For 6 crystals of space group P2_1/c we calculated minimum direct gaps with LAK, using VASP, and collected the results in the table. The crystal structures had been relaxed with PBEsol before these calculations. Unlike the other columns, the mean atomic mass comes from the formula and was not calculated.

```
crystal	mean atomic mass (u)	minimum direct gap (eV)
RbHSO4	26	6.14
KHSO4	19	6.04
CsHSO4	33	6.16
AgP2	57	1.12
La2MgTiO6	45	3.95
WO3	58	1.92
```

There is a tendency for the minimum direct gap to be smaller in crystals whose mean atomic mass is higher. The tendency does not hold for CsHSO4 and KHSO4. The mean atomic mass of CsHSO4 is higher, at 33 u against 19 u, but its minimum direct gap is larger: 6.16 eV against 6.04 eV. The 3 crystals that contain sulfur have a mean minimum direct gap of 6.11 eV. The others average 2.33 eV. CsHSO4 tops the table in minimum direct gap with 6.16 eV, while AgP2 comes last with 1.12 eV. The minimum direct gap grows steadily along KHSO4 6.04 eV, RbHSO4 6.14 eV, CsHSO4 6.16 eV, where a single element is replaced by the next one down its group.